Crystals of three elements: minimum optical phonon frequency, shear modulus, bulk modulus and density

This table gives calculated minimum optical phonon frequency, shear modulus, bulk modulus and density for 13 crystals of three elements. The calculations used PET-OMat-S and were run in UPET 0.3.1.

| crystal | structure | min. optical phonon at Γ (cm⁻¹) | shear modulus (GPa) | bulk modulus (GPa) | density (g/cm³) |
|---|---|---|---|---|---|
| Mg4SiGe3 | Amm2 | 36.8 | 17.65 | 47.93 | 3.7 |
| La2CuAg | P4/mmm | 53.2 | 18.61 | 50.23 | 7.1 |
| La2Al3In | Pmm2 | 69.3 | 34.95 | 52.71 | 5.2 |
| NiPtRu2 | P3m1 | 71.8 | 97.42 | 248.98 | 13.9 |
| CeGa2Co2 | I4/mmm | 73.4 | 32.28 | 99.57 | 7.9 |
| Si14SnC | P-42m | 84.8 | 56.84 | 89.43 | 2.8 |
| SrHfC4 | C2/m | 90.6 | 42.81 | 104.85 | 6.3 |
| FeCoPd2 | Pmm2 | 99.5 | 46.18 | 164.15 | 10.0 |
| Zr2TaN3 | P-3m1 | 106.5 | 114.64 | 266.05 | 9.6 |
| CoNi6Pt | Fm-3m | 107.8 | 95.01 | 198.55 | 10.9 |
| TiCo3C | Pm-3m | 113.6 | 66.18 | 219.02 | 7.4 |
| Co2Ni3Ru3 | P-4m2 | 126.9 | 101.51 | 207.05 | 10.4 |
| Ta5NbN6 | Cm | 155.2 | 179.73 | 307.48 | 12.9 |

Of all entries, NiPtRu2 has the highest density (13.9 g/cm³) and Si14SnC the lowest density (2.8 g/cm³). There is a clear tendency here. Where the bulk modulus is higher, the density is usually higher too. Zr2TaN3 and CoNi6Pt go against this. Zr2TaN3 has the higher bulk modulus (266.05 GPa against 198.55 GPa), yet its density is lower (9.6 g/cm³ against 10.9 g/cm³). Here is a further case. FeCoPd2 has a bulk modulus of 164.15 GPa and a density of 10.0 g/cm³. TiCo3C has a higher bulk modulus of 219.02 GPa, yet its density is lower, at 7.4 g/cm³. Averaged over the 3 crystals that contain nickel, the density is 11.7 g/cm³. For the others it is 7.3 g/cm³.